This page collects calculated values of effective electron mass and band gap for 12 crystals that contain nitrogen. All calculations were carried out in GPAW 26.7.0 with GLLB-SC. The geometries were taken from an earlier relaxation performed with PBEsol.

<table>
<tr><th>crystal</th><th>structure</th><th>electron mass (mₑ)</th><th>band gap (eV)</th></tr>
<tr><td>NaNF6</td><td>Fm-3m</td><td>2.2</td><td>4.08</td></tr>
<tr><td>LiH2N</td><td>I-4</td><td>0.6</td><td>6.38</td></tr>
<tr><td>AlB2N3</td><td>I-4m2</td><td>0.5</td><td>5.46</td></tr>
<tr><td>Hf3Ge3N8</td><td>P-6</td><td>0.3</td><td>3.20</td></tr>
<tr><td>SrPbNF</td><td>R3m</td><td>0.3</td><td>3.15</td></tr>
<tr><td>ZnSiN2</td><td>Pna2_1</td><td>0.3</td><td>5.31</td></tr>
<tr><td>ScGaN2</td><td>P-4m2</td><td>0.3</td><td>3.55</td></tr>
<tr><td>Hf2SiN4</td><td>R3m</td><td>0.3</td><td>1.17</td></tr>
<tr><td>GaAlN2</td><td>R3m</td><td>0.2</td><td>4.35</td></tr>
<tr><td>Mg3SiGe2N6</td><td>P31m</td><td>0.2</td><td>1.77</td></tr>
<tr><td>ScInN2</td><td>P3m1</td><td>0.2</td><td>2.66</td></tr>
<tr><td>GaIn2N3</td><td>P-3m1</td><td>0.1</td><td>1.09</td></tr>
</table>

Taken as a whole, the entries with a larger effective electron mass also show a larger band gap in most cases. The trend does not hold for SrPbNF and GaAlN2. Although the effective electron mass of SrPbNF is larger (0.3 mₑ compared with 0.2 mₑ), its band gap of 3.15 eV is smaller than the 4.35 eV of GaAlN2.